### Films with (100) faces compared by surface energy, work function and density of states near the Fermi level

Below are surface energy, work function and density of states near the Fermi level of 10 films with (100) faces. None of the values is measured. They were computed in CP2K with LDA.

| crystal | crystal structure | film | surface energy (J/m²) | work function (eV) | DOS within 0.2 eV of the Fermi level (states/eV per atom) |
|---|---|---|---|---|---|
| Sc3CoC4(100) | Immm | 6.8 Å | 2.56 | 3.6 | 0.71 |
| LaNi2Ge2(100) | I4/mmm | 8.3 Å | 1.54 | 4.0 | 0.65 |
| Al6Ga(100) | C2/m | 4.7 Å | 1.04 | 4.2 | 0.45 |
| LaCo2B2(100) | I4/mmm | 7.1 Å | 2.62 | 4.2 | 0.75 |
| YVAs4(100) | Pmn2_1 | 7.1 Å | 1.06 | 4.4 | 0.55 |
| ZrGe(100) | NiAs type | 9.4 Å | 1.71 | 4.4 | 0.55 |
| TiAl4(100) | C2/m | 10.9 Å | 1.59 | 4.5 | 0.51 |
| ZnNiAs2Te2(100) | Pmn2_1 | 8.7 Å | 0.25 | 4.6 | 0.27 |
| TiCoNiSi6(100) | I4mm | 7.2 Å | 1.76 | 4.9 | 0.41 |
| Co2MoB4(100) | Immm | 7.6 Å | 3.62 | 5.6 | 0.50 |

Sorting by density of states near the Fermi level roughly reverses the order by work function. The crystals with a higher density of states near the Fermi level mostly show a smaller work function. Compare YVAs4(100) with Al6Ga(100). The density of states near the Fermi level of YVAs4(100) is higher, at 0.55 states/eV per atom against 0.45 states/eV per atom. The work function of YVAs4(100) is larger, at 4.4 eV against 4.2 eV. This breaks the trend. For work function, Co2MoB4(100) leads with 5.6 eV. Sc3CoC4(100) comes last with 3.6 eV.